Crystals that contain gallium, calculated elastic constant C11 and elastic constant C13

The table below holds elastic constant C11 and elastic constant C13 for 17 crystals that contain gallium. All values were calculated with SevenNet-l3i5+D3(BJ) using SevenNet 0.13.0.

| crystal | C11 (GPa) | C13 (GPa) |
|---|---|---|
| RbGaH8N4 (P4/n) | 26.54 | 10.36 |
| GaInS2 (R3m) | 79.05 | 11.19 |
| GaIn3Se4 (P3m1) | 61.82 | 11.55 |
| BaGaBCl2O3 (P6_3/m) | 142.71 | 20.83 |
| Ga2InSb3 (P6_3mc) | 56.56 | 26.18 |
| LiGaSe2 (I-42d) | 51.47 | 33.80 |
| GaInS3 (R3c) | 116.82 | 36.63 |
| GaCu2BSe4 (I-4) | 91.79 | 58.52 |
| ScGaIn4N6 (P3) | 208.20 | 91.33 |
| Mg2AlGa3O8 (R-3m) | 298.92 | 98.50 |
| Sc8AlGaN10 (R-3m) | 382.57 | 108.09 |
| Zn3AlGaO6 (R3m) | 231.89 | 108.98 |
| ScAlGa2O6 (R3) | 354.94 | 117.22 |
| Y2GaInN4 (P-42m) | 164.60 | 120.43 |
| ScGa2InO6 (P-3m1) | 267.59 | 129.47 |
| YGa2InO6 (P-3m1) | 239.65 | 131.26 |
| Al2GaInN4 (P-42m) | 238.14 | 138.44 |

Range of elastic constant C11: from 26.54 GPa for RbGaH8N4 to 382.57 GPa for Sc8AlGaN10. Crystals with a higher elastic constant C11 mostly have a higher elastic constant C13 as well. Counterexample: elastic constant C11 of Sc8AlGaN10 is higher than that of Al2GaInN4 (382.57 GPa, 238.14 GPa), yet the elastic constant C13 of Sc8AlGaN10 is lower (108.09 GPa, 138.44 GPa). 5 crystals contain aluminium. Their mean elastic constant C11 is 301.29 GPa, against 125.57 GPa for the rest.